## Fermi velocity and density of states near the Fermi level of elemental crystals

The table holds calculated Fermi velocity and density of states near the Fermi level for 13 elemental crystals. The method was revPBE, and the program was FLEUR MaX-R8.1. The atomic positions and cells had already been relaxed with PBEsol.

```
crystal        mean Fermi velocity (×10⁵ m/s)  DOS within 0.2 eV of the Fermi level (states/eV per atom)
Pr (fcc)                                1.511                                                      6.014
Pd (hcp)                                2.322                                                      2.284
Pd (fcc)                                2.927                                                      2.118
Ti (fcc)                                3.546                                                      1.634
Lu (hcp)                                3.071                                                      1.628
Ni (fcc)                                2.960                                                      1.580
Ta (bcc)                                6.109                                                      1.301
Co (fcc)                                3.848                                                      1.119
Fe (bcc)                                4.152                                                      0.923
Mo (bcc)                                7.962                                                      0.622
Cu (fcc)                               10.891                                                      0.298
Ag (P6_3/mmc)                          13.744                                                      0.268
Ag (fcc)                               14.276                                                      0.261
```

There is a trend. A higher density of states near the Fermi level tends to go with a lower Fermi velocity. Ti has a higher density of states near the Fermi level than Ni (1.634 states/eV per atom against 1.580 states/eV per atom). Yet its Fermi velocity is higher: 3.546 ×10⁵ m/s against 2.960 ×10⁵ m/s. Ag (fcc) has the highest Fermi velocity in the table, 14.276 ×10⁵ m/s. The lowest Fermi velocity belongs to Pr, with 1.511 ×10⁵ m/s.